Copper interstitials: defect formation energy and maximum gap near the Fermi level

Using VASP 6.6.1 with r2SCAN, the defect formation energy and maximum gap near the Fermi level were calculated for 10 copper interstitials, and the results are collected in the table below.

| crystal | crystal structure | defect | defect formation energy (eV) | max. gap near the Fermi level (eV) |
|---|---|---|---|---|
| Al3BN4 | Cmc2_1 | Cu interstitial, cell of 33 atoms | 6.675 | 2.311 |
| Si2GeO6 | C2 | Cu interstitial, cell of 37 atoms | 3.419 | 1.632 |
| CaMo2PbO8 | I-4 | Cu interstitial, cell of 25 atoms | 3.131 | 1.348 |
| ZnO | P4_2/mnm | Cu interstitial, cell of 33 atoms | 2.737 | 0.875 |
| Ca3PI3 | I4_132 | Cu interstitial, cell of 29 atoms | 2.337 | 1.969 |
| Al4AsP3 | Amm2 | Cu interstitial, cell of 33 atoms | 2.077 | 1.553 |
| Al5Ga2InAs2P6 | P1 | Cu interstitial, cell of 33 atoms | 2.053 | 0.913 |
| Al5InP6 | C222 | Cu interstitial, cell of 25 atoms | 1.993 | 1.622 |
| ZnCdHgS3 | P3m1 | Cu interstitial, cell of 25 atoms | 1.591 | 0.374 |
| CdO | wurtzite | Cu interstitial, cell of 37 atoms | 1.174 | 0.364 |

Looking at the defect formation energy, the two ends of the range are the Cu interstitial in Al3BN4 with 6.675 eV and the Cu interstitial in CdO with 1.174 eV. Crystals with a larger maximum gap near the Fermi level mostly have a higher defect formation energy as well, although this is a tendency and not a strict rule. The Cu interstitial in Al5InP6 and the Cu interstitial in ZnO go against this tendency. The Cu interstitial in Al5InP6 has the larger maximum gap near the Fermi level of the two (1.622 eV against 0.875 eV), but its defect formation energy (1.993 eV) is lower than that of the Cu interstitial in ZnO (2.737 eV). Another case that does not fit is the comparison of the Cu interstitial in Ca3PI3 with the Cu interstitial in CaMo2PbO8. Here the Cu interstitial in Ca3PI3 reaches a larger maximum gap near the Fermi level of 1.969 eV, compared with 1.348 eV for the Cu interstitial in CaMo2PbO8, and yet its defect formation energy of 2.337 eV is lower than the 3.131 eV of the Cu interstitial in CaMo2PbO8. Each defect is treated as neutral, and its energy is calculated for atoms exchanged with the pure elements.